### Worked example: band gap, mean nearest-neighbour distance and density of crystals of four elements

Using rSCAN as implemented in VASP, the band gap, mean nearest-neighbour distance and density were calculated for 7 crystals of four elements. The results are shown below. The mean atomic mass in the table is simply derived from the formula of each crystal.

```
crystal     structure  mean atomic mass (u)  band gap (eV)  mean nearest-neighbour distance (Å)  density (g/cm³)
ScAlGa2N4          Pm                  33.4           3.24                               1.9296             4.68
HfSi3Ge2N8         C2                  37.1           2.51                               1.7639             5.66
MgTaVO6            Cm                  39.1           2.70                               1.8133             5.61
Mg2Cd2SeS3       Amm2                  56.1           2.14                               2.4910             3.76
ScNbPb2O6      P4/mmm                  64.8           1.73                               2.1485             7.98
La2Au2GeSn       P3m1                 143.8           0.00                               2.8738             9.47
La2Au2GePb       P3m1                 158.6           0.00                               2.9186            10.33
```

If we order the crystals by density, the band gap mostly falls along the list. A case that runs against it is MgTaVO6, whose density of 5.61 g/cm³ exceeds the 3.76 g/cm³ of Mg2Cd2SeS3, while its band gap of 2.70 eV is larger than the value for Mg2Cd2SeS3, 2.14 eV. Looking down the density column, the largest value belongs to La2Au2GePb (10.33 g/cm³) and the smallest to Mg2Cd2SeS3 (3.76 g/cm³).